# A look at minimum direct gaps in crystals that contain boron

Calculations with r2SCAN, run in GPAW, supplied the minimum direct gaps of the 9 crystals that contain boron collected in the table below. All values refer to crystal structures that were relaxed beforehand with r2SCAN+D3(BJ). Unlike the other columns, the mean atomic mass needs no calculation of this kind, since it comes straight from the formula.

| crystal | structure | mean atomic mass (u) | minimum direct gap (eV) |
|---|---|---|---|
| AlB6N7 | Fmm2 | 14 | 4.2 |
| AlB3N4 | Imm2 | 14 | 3.5 |
| AlBN2 | Pmm2 | 16 | 3.0 |
| GaBN2 | Pmm2 | 27 | 2.5 |
| AlGa3B2N6 | Cm | 28 | 2.0 |
| AlB3P4 | Imm2 | 23 | 1.2 |
| AlB3As4 | Imm2 | 45 | 1.0 |
| AlB7P8 | Pmm2 | 22 | 0.8 |
| InBN2 | Pmm2 | 38 | 0.2 |

The minimum direct gap spans a range from 0.2 eV for InBN2 up to 4.2 eV for AlB6N7. In most cases, the crystals with the higher mean atomic mass turn out to be the ones with the smaller minimum direct gap.

The trend does not always hold. AlGa3B2N6 has a higher mean atomic mass than AlB7P8 (28 u against 22 u), yet its minimum direct gap is larger: 2.0 eV compared with 0.8 eV. The 6 crystals in the table that contain nitrogen have a mean minimum direct gap of 2.6 eV, compared with 1.0 eV for the rest.